## Calculated formation energy, bulk modulus and volume per atom of crystals that contain germanium

The table below lists the formation energy, bulk modulus and volume per atom of 14 crystals that contain germanium. All values were calculated with LDA in VASP 6.6.1.

| crystal | structure | formation energy (eV/atom) | bulk modulus (GPa) | volume per atom (Å³) |
|---|---|---|---|---|
| Ge5C3 | P-43m | 0.6296 | 142.55 | 14.260 |
| Si5GeSn2 | Pm | 0.1289 | 73.14 | 23.202 |
| MnCrGe2 | Heusler | 0.0903 | 190.68 | 12.229 |
| Si2Ge3Sn | Imm2 | 0.0380 | 73.89 | 22.878 |
| SiGe2 | Pmn2_1 | 0.0115 | 80.91 | 21.286 |
| AlNi4Ge3 | Im-3m | -0.2697 | 171.45 | 11.972 |
| GeSnSe2 | P4/mmm | -0.3173 | 65.48 | 23.555 |
| TiTaGe2 | Amm2 | -0.3647 | 166.87 | 15.873 |
| GeSnS2 | Cm | -0.4236 | 55.21 | 20.909 |
| LaGe3 | Cu3Au type | -0.5100 | 83.03 | 20.640 |
| Al3Ni4Ge | Im-3m | -0.5875 | 188.46 | 11.498 |
| Mg2SiGeN4 | Pc | -1.2099 | 177.19 | 10.960 |
| SiGeSn2O8 | Immm | -2.2524 | 242.53 | 10.139 |
| ZrGeO4 | I-4m2 | -2.8353 | 192.35 | 12.195 |

Looking down the table, one sees that the volume per atom mostly runs opposite to the bulk modulus: crystals with a higher bulk modulus usually have a smaller volume per atom. The trend does not hold for ZrGeO4 and Mg2SiGeN4. Although ZrGeO4 has the higher bulk modulus of the two (192.35 GPa against 177.19 GPa), its volume per atom is larger than that of Mg2SiGeN4 (12.195 Å³ against 10.960 Å³). Here, too, the tendency does not hold for Si5GeSn2 compared with GeSnS2. With 73.14 GPa, Si5GeSn2 has the higher bulk modulus of the two (against 55.21 GPa for GeSnS2), but its volume per atom, 23.202 Å³, is larger than that of GeSnS2, 20.909 Å³. The highest bulk modulus in the table belongs to SiGeSn2O8, with 242.53 GPa, and the lowest bulk modulus to GeSnS2, with 55.21 GPa.